Table of maximum gap near the Fermi level, defect formation energy and maximum shift of a host atom for point defects in crystals that contain carbon

The table below lists the maximum gap near the Fermi level, defect formation energy and maximum shift of a host atom of 6 point defects in crystals that contain carbon, which we calculate with PBE in the unnamed plane-wave code.

```
crystal  crystal structure                                      defect  max. gap near the Fermi level (eV)  defect formation energy (eV)  max. shift of a host atom (Å)
C                  diamond                 C vacancy, cell of 53 atoms                                2.08                          6.07                            0.1
Si4SnC5              I-4m2   C vacancy (site 1 of 3), cell of 49 atoms                                1.05                          4.45                            0.1
SiC                    R3m   C vacancy (site 2 of 5), cell of 39 atoms                                0.91                          4.11                            0.1
CoCO3                 R-3c                 O vacancy, cell of 39 atoms                                0.61                          4.39                            0.5
Si5GeC4                I-4            H interstitial, cell of 41 atoms                                0.60                          1.75                            0.7
TiSiC2                  Cm  Ti vacancy (site 5 of 5), cell of 39 atoms                                0.47                          4.94                            1.3
```

Most crystals that have a larger maximum gap near the Fermi level show a smaller maximum shift of a host atom. We treat the defects as neutral and compute their energies for atom exchange with the pure elements.